## Outward shift of the neighbours and maximum gap near the Fermi level of point defects in crystals that contain zinc

Below are outward shift of the neighbours and maximum gap near the Fermi level of 12 point defects in crystals that contain zinc. They come from PBE calculations run in SIESTA.

| crystal | crystal structure | defect | mean outward shift of neighbours (Å) | max. gap near the Fermi level (eV) |
|---|---|---|---|---|
| ZnH2O2 | – | O vacancy, sheet, cell of 34 atoms | −1.13 | 2.9 |
| Zn4Te2SeS | P3m1 | S-on-Te antisite (site 2 of 2), cell of 32 atoms | −0.22 | 0.4 |
| Zn2CdSeS2 | P3m1 | S vacancy (next to 1 Cd and 3 Zn), cell of 23 atoms | −0.21 | 0.8 |
| HgZnTe2 | R3m | Zn vacancy, cell of 27 atoms | −0.14 | 0.5 |
| Cu2ZnSnS4 | I-4 | Zn vacancy, cell of 31 atoms | −0.09 | 0.3 |
| CdZnS2 | P3m1 | S vacancy (next to 1 Cd and 3 Zn), cell of 35 atoms | −0.07 | 1.6 |
| MgZn3O4 | P-43m | Mg-on-Zn antisite, cell of 32 atoms | −0.01 | 1.5 |
| Zn2SnO4 | spinel | Zn-on-Sn antisite, cell of 28 atoms | 0.00 | 0.9 |
| MgZnO2 | P3m1 | O vacancy (next to 4 Mg), cell of 31 atoms | 0.00 | 0.6 |
| Zn6SeS5 | Cm | Se-on-S antisite (site 2 of 5), cell of 24 atoms | 0.09 | 1.9 |
| ZnCd3S4 | P3m1 | Cd-on-Zn antisite, cell of 32 atoms | 0.14 | 1.4 |
| BaZnAsF | P4/nmm | F vacancy, cell of 31 atoms | 0.18 | 0.3 |

No clear pattern links the maximum gap near the Fermi level to the outward shift of the neighbours in this set. The F vacancy in BaZnAsF has the largest outward shift of the neighbours in the table, at 0.18 Å. The O vacancy in ZnH2O2 has the smallest, at −1.13 Å.